## Band gaps of crystals that contain zinc

Here we have 8 crystals that contain zinc, and the table gives their band gaps as we calculate them with M06-SX in VASP. The structures we start from come out of an earlier relaxation with HSE06, not with the method used here. One column is not a calculated result: the mean atomic mass, which we read off the formula.

\begin{tabular}{lrr}
\hline
crystal & band gap (eV) & mean atomic mass (u) \\
\hline
Zn2GaPN4 (I-4) & 4.27 & 35.94 \\
ZnO (wurtzite) & 2.72 & 40.69 \\
Zn2SiSnP4 (I-4) & 2.18 & 50.18 \\
Zn4SiSn3P8 (C2) & 2.06 & 55.85 \\
Zn4Si3SnP8 (C2) & 2.04 & 44.52 \\
ZnSiP2 (I-42d) & 2.02 & 38.85 \\
ZnSnP2 (I-42d) & 1.88 & 61.51 \\
ZnSnAsP (I2\_12\_12\_1) & 1.31 & 72.50 \\
\hline
\end{tabular}

The table shows a clear tendency. Crystals whose band gap is larger mostly have a mean atomic mass that is lower. Zn2SiSnP4 breaks this: its band gap is 2.18 eV against 2.02 eV for ZnSiP2, so it has the larger band gap, yet its mean atomic mass of 50.18 u is higher than the 38.85 u of ZnSiP2.

Zn2GaPN4 has the largest band gap in the table, 4.27 eV, and ZnSnAsP has the smallest, 1.31 eV. Zn4SiSn3P8 and ZnSiP2 have almost the same band gap, 2.06 eV and 2.02 eV, but their mean atomic mass differs clearly: 55.85 u against 38.85 u. The 5 crystals that contain tin have a mean band gap of 1.89 eV, and the others have one of 3.00 eV.